**Properties of crystals that contain antimony: densities of states near the Fermi level**

For 10 crystals that contain antimony, the densities of states near the Fermi level were calculated with r2SCAN+rVV10, using VASP 6.6.1, and are collected in the table. All structures had previously been relaxed using rev-vdW-DF2. The mean atomic mass was obtained from the formula, not from the calculations.

```
crystal    structure  mean atomic mass (u)  DOS within 0.2 eV of the Fermi level (states/eV per atom)
Ni2SbTe2    P6_3/mmc                  98.9                                                      0.443
GaBSbP           R3m                  58.3                                                      0.330
B3SbN4         P-6m2                  26.3                                                      0.286
Ba2NbSbO6       Pmm2                  58.5                                                      0.128
CdSiSbCl        P3m1                  74.4                                                      0.498
ScBSb2          Pmma                  74.8                                                      0.743
WSbI           P-6m2                 144.2                                                      0.881
BSbN2           Pmmn                  40.1                                                      0.220
MnNiSb2S6         C2                  55.0                                                      0.296
GaBSb2N4        Pmm2                  47.5                                                      0.261
```

The density of states near the Fermi level is highest for WSbI and lowest for Ba2NbSbO6, with values of 0.881 states/eV per atom and 0.128 states/eV per atom respectively. Where the mean atomic mass is higher, the density of states near the Fermi level is usually higher too. An exception is seen for Ba2NbSbO6 and B3SbN4: Ba2NbSbO6 has the higher mean atomic mass of the two (58.5 u against 26.3 u), yet its density of states near the Fermi level is lower (0.128 states/eV per atom against 0.286 states/eV per atom). The mean density of states near the Fermi level is 0.256 states/eV per atom for the 3 crystals that contain nitrogen and 0.474 states/eV per atom for all others.